Calculations with AM05, performed in Elk, yield the minimum direct gaps of the 11 crystals that contain nitrogen listed below. Structural relaxation preceded the calculations and was carried out with PBE. The mean atomic mass given in the table is not a result of the calculations but follows directly from the chemical formula.

| crystal | minimum direct gap (eV) | mean atomic mass (u) |
|---|---|---|
| Sc5In2N7 (C2/m) | 0.908 | 39 |
| YScAlN3 (P3m1) | 1.445 | 34 |
| BN (wurtzite) | 8.159 | 12 |
| InAlN2 (R3m) | 0.792 | 42 |
| Sc2AlInN4 (Pmmm) | 0.809 | 36 |
| Sc5Ga2N7 (C2/m) | 0.991 | 33 |
| AlN (P6_3/mmc) | 3.258 | 20 |
| Sc2InN3 (P-3m1) | 1.037 | 41 |
| ScN (P6_3/mmc) | 1.104 | 29 |
| AlN (NiAs type) | 4.870 | 20 |
| AlN (wurtzite) | 4.045 | 20 |

The minimum direct gap and the mean atomic mass tend to move in opposite directions across the table. A counterexample is provided by Sc2InN3 and Sc2AlInN4. The minimum direct gap is 1.037 eV for Sc2InN3 and 0.809 eV for Sc2AlInN4, so that of Sc2InN3 is larger. The mean atomic mass is 41 u for Sc2InN3 and 36 u for Sc2AlInN4, so that of Sc2InN3 is higher. Of all crystals listed, BN has the largest minimum direct gap (8.159 eV) and InAlN2 the smallest (0.792 eV). A mean minimum direct gap of 1.049 eV is found for the 6 crystals that contain scandium, and one of 4.225 eV for the rest.